In this round I calculated density and volume per atom for 12 crystals that contain molybdenum using UPET 0.3.1 with PET-MAD-S 1.6+D3(BJ), and I list the values here. The mean atomic mass column is taken from the formulas and not from any of the runs.

\begin{tabular}{lrrrr}
\hline
crystal & structure & mean atomic mass (u) & density (g/cm³) & volume per atom (Å³) \\
\hline
W3MoS4O4 & Cm & 70 & 7.82 & 14.87 \\
W3MoTe4Se4 & Pmm2 & 123 & 8.72 & 23.38 \\
Mo2Se3S & P-6m2 & 77 & 6.40 & 19.94 \\
HfMo2O8 & C2/m & 45 & 5.16 & 14.57 \\
MoSeS & P-6m2 & 69 & 5.99 & 19.14 \\
MoSe2 & R3m & 85 & 6.83 & 20.57 \\
WMoSe4 & P-3m1 & 99 & 7.94 & 20.77 \\
WMo3Se4S4 & P3m1 & 76 & 6.61 & 19.19 \\
Mo2Se3S & Cm & 77 & 6.37 & 20.01 \\
Mo3Se2S4 & P1 & 64 & 5.62 & 18.85 \\
Mo4Se7S & P3m1 & 81 & 6.60 & 20.31 \\
Mo4Te2SeS5 & Pm & 73 & 6.06 & 20.05 \\
\hline
\end{tabular}

W3MoTe4Se4 comes out with the highest density in the table, 8.72 g/cm³, while the lowest density, 5.16 g/cm³, belongs to HfMo2O8. I see a general tendency for a higher mean atomic mass to go with a higher density. I note an exception in Mo2Se3S (P-6m2) compared with W3MoS4O4: its mean atomic mass is higher (77 u versus 70 u), while its density is lower (6.40 g/cm³ versus 7.82 g/cm³). Mo2Se3S (P-6m2) is less dense than W3MoS4O4 even though its atoms are heavier. The reason is that they take up more room: the volume per atom is 19.94 Å³ against 14.87 Å³. Since density is the mean atomic mass divided by the volume per atom, this accounts for the difference. Although W3MoS4O4 (70 u) and MoSeS (69 u) are nearly equal in mean atomic mass, they differ clearly in density, with 7.82 g/cm³ and 5.99 g/cm³ respectively. I split the table: the mean density is 7.77 g/cm³ for the 4 crystals that contain tungsten and 6.13 g/cm³ for the remaining ones.